This table collects calculated mean nearest-neighbour distance, surface energy, electron affinity and band gap for 12 films with (11-20) faces. The calculations used PBE+D3(BJ) and were carried out in SIESTA.

```json
[
  {"crystal": "KCaCO3F(11-20)", "crystal structure": "P-6m2", "film": "10.2 Å", "mean nearest-neighbour distance (Å)": 1.78, "surface energy (J/m²)": 0.68, "electron affinity (eV)": 1.17, "band gap (eV)": 4.389},
  {"crystal": "RbLaCl4(11-20)", "crystal structure": "R-3m", "film": "5.1 Å", "mean nearest-neighbour distance (Å)": 2.85, "surface energy (J/m²)": 0.25, "electron affinity (eV)": 2.46, "band gap (eV)": 4.276},
  {"crystal": "MgCdSeS(11-20)", "crystal structure": "P3m1", "film": "4.2 Å", "mean nearest-neighbour distance (Å)": 2.47, "surface energy (J/m²)": 0.55, "electron affinity (eV)": 3.35, "band gap (eV)": 2.905},
  {"crystal": "HgCdTe2(11-20)", "crystal structure": "R3m", "film": "4.6 Å", "mean nearest-neighbour distance (Å)": 2.79, "surface energy (J/m²)": 0.36, "electron affinity (eV)": 3.24, "band gap (eV)": 1.875},
  {"crystal": "ZnCdTe2(11-20)", "crystal structure": "R3m", "film": "9.0 Å", "mean nearest-neighbour distance (Å)": 2.69, "surface energy (J/m²)": 0.42, "electron affinity (eV)": 3.45, "band gap (eV)": 1.779},
  {"crystal": "CdHgS2(11-20)", "crystal structure": "P3m1", "film": "8.4 Å", "mean nearest-neighbour distance (Å)": 2.52, "surface energy (J/m²)": 0.45, "electron affinity (eV)": 4.42, "band gap (eV)": 1.594},
  {"crystal": "In2AsP(11-20)", "crystal structure": "R3m", "film": "8.6 Å", "mean nearest-neighbour distance (Å)": 2.59, "surface energy (J/m²)": 0.73, "electron affinity (eV)": 3.80, "band gap (eV)": 1.135},
  {"crystal": "GaInSb2(11-20)", "crystal structure": "P3m1", "film": "8.9 Å", "mean nearest-neighbour distance (Å)": 2.72, "surface energy (J/m²)": 0.52, "electron affinity (eV)": 3.61, "band gap (eV)": 0.996},
  {"crystal": "LuCuIN(11-20)", "crystal structure": "P3m1", "film": "5.6 Å", "mean nearest-neighbour distance (Å)": 2.13, "surface energy (J/m²)": 1.06, "electron affinity (eV)": 2.56, "band gap (eV)": 0.946},
  {"crystal": "Ag2BrCl(11-20)", "crystal structure": "R-3m", "film": "5.9 Å", "mean nearest-neighbour distance (Å)": 2.77, "surface energy (J/m²)": 0.57, "electron affinity (eV)": 4.53, "band gap (eV)": 0.899},
  {"crystal": "Al2PN(11-20)", "crystal structure": "R3m", "film": "5.2 Å", "mean nearest-neighbour distance (Å)": 1.99, "surface energy (J/m²)": 1.17, "electron affinity (eV)": 4.28, "band gap (eV)": 0.811},
  {"crystal": "Li3As(11-20)", "crystal structure": "P6/mmm", "film": "11.3 Å", "mean nearest-neighbour distance (Å)": 2.44, "surface energy (J/m²)": 0.78, "electron affinity (eV)": 2.97, "band gap (eV)": 0.808}
]
```

There is an inverse tendency: where the mean nearest-neighbour distance is larger, the surface energy is usually lower. Ag2BrCl(11-20) is an exception to this: its mean nearest-neighbour distance is larger than that of CdHgS2(11-20) (2.77 Å against 2.52 Å), yet its surface energy is higher (0.57 J/m² against 0.45 J/m²). Splitting the table, the 4 crystals that contain cadmium give a mean surface energy of 0.45 J/m² and the others a mean of 0.72 J/m².